Notes on crystals of four elements: shear modulus, elastic constant C12 and mean nearest-neighbour distance

Each row is one of 6 crystals of four elements. The columns hold the shear modulus, elastic constant C12 and mean nearest-neighbour distance. We calculated them in the chgnet package with CHGNet 0.3.0.

```
crystal     structure  shear modulus (GPa)  C12 (GPa)  mean nearest-neighbour distance (Å)
La2TiFeO6      P4/mmm                 58.5        144                               2.1269
ScFeBi2O6          R3                 38.5         85                               2.0983
Sc2TiBiO6          R3                 34.4        116                               2.0735
K2La2V3O10     I4/mmm                 27.7         45                               2.0675
CaCoCO2        P4/mmm                 49.6         88                               2.0022
TiZn4SiO8       F-43m                 40.2        164                               1.8582
```

The mean nearest-neighbour distance spans a range from 1.8582 Å for TiZn4SiO8 to 2.1269 Å for La2TiFeO6. Sort the crystals by the elastic constant C12, and the mean nearest-neighbour distance shows no clear pattern.